Crystals of three elements and their effective hole mass and band gap

Below are 7 crystals of three elements. Their effective hole mass and band gap were calculated with RPBE. The program was Quantum ESPRESSO 7.5. Before these calculations, all structures were relaxed with PBEsol. The column with the mean atomic mass needs no calculation. The formula determines it.

```json
[
  {"crystal": "TiSi2O6", "structure": "C222", "mean atomic mass (u)": 22, "hole mass (mₑ)": 2.182, "band gap (eV)": 4.28},
  {"crystal": "Si3PbC4", "structure": "Pmm2", "mean atomic mass (u)": 42, "hole mass (mₑ)": 0.693, "band gap (eV)": 0.95},
  {"crystal": "Zr2HfO6", "structure": "P-3m1", "mean atomic mass (u)": 51, "hole mass (mₑ)": 0.725, "band gap (eV)": 3.55},
  {"crystal": "PbTiO3", "structure": "cubic perovskite", "mean atomic mass (u)": 61, "hole mass (mₑ)": 0.441, "band gap (eV)": 1.65},
  {"crystal": "Mg3Te2Se", "structure": "P3m1", "mean atomic mass (u)": 68, "hole mass (mₑ)": 0.476, "band gap (eV)": 2.05},
  {"crystal": "TaGaC2", "structure": "P6_3mc", "mean atomic mass (u)": 69, "hole mass (mₑ)": 3.482, "band gap (eV)": 0.57},
  {"crystal": "Al2GaSb3", "structure": "I-4m2", "mean atomic mass (u)": 81, "hole mass (mₑ)": 0.133, "band gap (eV)": 0.82}
]
```

The band gap ranges from 0.57 eV for TaGaC2 to 4.28 eV for TiSi2O6. Crystals with a larger band gap mostly have a lower mean atomic mass. Compare Mg3Te2Se with Si3PbC4. Mg3Te2Se has a band gap of 2.05 eV, Si3PbC4 one of 0.95 eV. Still, Mg3Te2Se has a higher mean atomic mass, with 68 u against 42 u. Group the crystals by whether they contain oxygen. There are 3 that do, with a mean band gap of 3.16 eV. The others have a mean band gap of 1.10 eV.

With RPBE, calculated band gaps usually come out below the measured values.